The volume per atom, formation energy and density of states near the Fermi level given here for 7 crystals of space group P4/mmm came from WC calculations run in GPAW 26.7.0. The mean atomic mass in the table was not a result of the calculations but followed from the formula.

| crystal | volume per atom (Å³) | mean atomic mass (u) | formation energy (eV/atom) | DOS within 0.2 eV of the Fermi level (states/eV per atom) |
|---|---|---|---|---|
| Al2PtIr | 14.009 | 110 | -0.927 | 0.24 |
| HfTaC2 | 11.594 | 96 | -0.855 | 0.27 |
| Al2Rh | 16.726 | 52 | -0.687 | 0.42 |
| Zr2NiPt | 17.125 | 109 | -0.652 | 1.12 |
| Ti2AlW | 15.806 | 77 | -0.286 | 0.61 |
| Al2SbP | 19.802 | 52 | -0.034 | 0.48 |
| In2SbP | 24.114 | 96 | 0.075 | 0.57 |

The highest density of states near the Fermi level in the table belonged to Zr2NiPt (1.12 states/eV per atom), the lowest to Al2PtIr (0.24 states/eV per atom). Where the density of states near the Fermi level was higher, the formation energy was mostly higher too. Zr2NiPt and Al2SbP did not fit this. The density of states near the Fermi level of Zr2NiPt was higher (1.12 states/eV per atom against 0.48 states/eV per atom), but its formation energy, -0.652 eV/atom, was lower than the -0.034 eV/atom of Al2SbP.